## Calculated lattice parameter a, maximum zone-centre phonon frequency without LO shift, formation energy and density for crystals of space group I4/mmm that contain ruthenium

The following table holds calculated values of the lattice parameter a, maximum zone-centre phonon frequency without LO shift, formation energy and density for 8 crystals of space group I4/mmm that contain ruthenium. The calculations were done with PET-MAD-S 1.6 in UPET 0.3.1.

```
crystal	a (Å)	max. phonon at Γ, no LO shift (cm⁻¹)	formation energy (eV/atom)	density (g/cm³)
Ru3W2	2.7257	217	0.212	15.2
Pt4Ru	2.7562	217	0.004	19.6
NbRu2	2.7725	231	-0.013	10.8
RuMo2	3.1048	249	0.113	10.7
Ta2Ru	3.1629	212	-0.323	15.5
Hf4RuN5	3.1823	635	-1.469	12.9
Nb2Ru	3.1925	252	-0.224	9.5
Ta3NbRu4	4.2855	212	-0.330	13.6
```

The density and the maximum zone-centre phonon frequency without LO shift broadly run in opposite directions: the crystals with a higher density mostly have a lower maximum zone-centre phonon frequency without LO shift. Against this tendency, Pt4Ru has a higher density than Ta3NbRu4 (19.6 g/cm³ against 13.6 g/cm³) and still a higher maximum zone-centre phonon frequency without LO shift (217 cm⁻¹ against 212 cm⁻¹).